## Single layers: effective electron mass and band gap

This table holds calculated values of the effective electron mass and band gap for 7 single layers. The calculations were done in FLEUR MaX-R8.1 at the PBEsol level. All structures had first been relaxed with PBE, and the calculations were then done on those structures.

\begin{tabular}{lrr}
\hline
crystal & electron mass (mₑ) & band gap (eV) \\
\hline
BiI3 & 0.51 & 2.5 \\
AsI3 & 0.45 & 2.2 \\
SbI3 & 0.48 & 2.2 \\
PI3 & 0.43 & 2.0 \\
PtS2 & 0.38 & 1.7 \\
LaSnSbTe4 & 0.31 & 0.7 \\
YSnSbTe4 & 0.22 & 0.6 \\
\hline
\end{tabular}

Among these crystals, BiI3 has the largest effective electron mass, at 0.51 mₑ, and YSnSbTe4 the smallest effective electron mass, at 0.22 mₑ. There is a general tendency for the band gap to be larger in crystals whose effective electron mass is larger. The 4 crystals that contain iodine have a mean effective electron mass of 0.47 mₑ, while the others have a mean of 0.30 mₑ.